What follows is a set of 9 point defects in crystals that contain oxygen, with the maximum atomic spin moment and maximum gap near the Fermi level of each worked out by calculation with vdW-DF2 in SIESTA. The structures used here come from an earlier relaxation with PBEsol, a different method from the one used for the values.

| crystal | crystal structure | defect | max. spin moment of an atom (μB) | max. gap near the Fermi level (eV) |
|---|---|---|---|---|
| NiO | R-3m | Ni vacancy, cell of 27 atoms | 1.341 | 0.477 |
| BaNiO3 | P6_3mc | Co-doped, cell of 30 atoms | 0.614 | 0.818 |
| Cr2O3 | R-3c | F interstitial, cell of 41 atoms | 2.510 | 0.993 |
| Ta2O5 | Cmmm | Mo-doped, cell of 28 atoms | 0.718 | 1.369 |
| MgGa2O4 | Imma | Ga vacancy (4-fold site), cell of 27 atoms | 0.641 | 1.894 |
| BaZrO3 | cubic perovskite | 4.17% N | 0.709 | 2.458 |
| Mg2TiO4 | spinel | 12.5% Cl | 0.546 | 2.803 |
| ZrO2 | P4_2/nmc | 12.5% Ta | 0.569 | 3.864 |
| Al2O3 | C2/m | Al vacancy (6-fold site), cell of 29 atoms | 0.510 | 5.070 |

- The maximum atomic spin moment spans the range from 0.510 μB for the Al vacancy in Al2O3 to 2.510 μB for the F interstitial in Cr2O3.
- As a loose trend, the maximum gap near the Fermi level is smaller in those crystals whose maximum atomic spin moment is larger.
- The trend is not without exceptions. The maximum atomic spin moment of Mo-doped Ta2O5 is larger than that of Co-doped BaNiO3, 0.718 μB compared with 0.614 μB, but the maximum gap near the Fermi level of Mo-doped Ta2O5 is larger: 1.369 eV against 0.818 eV.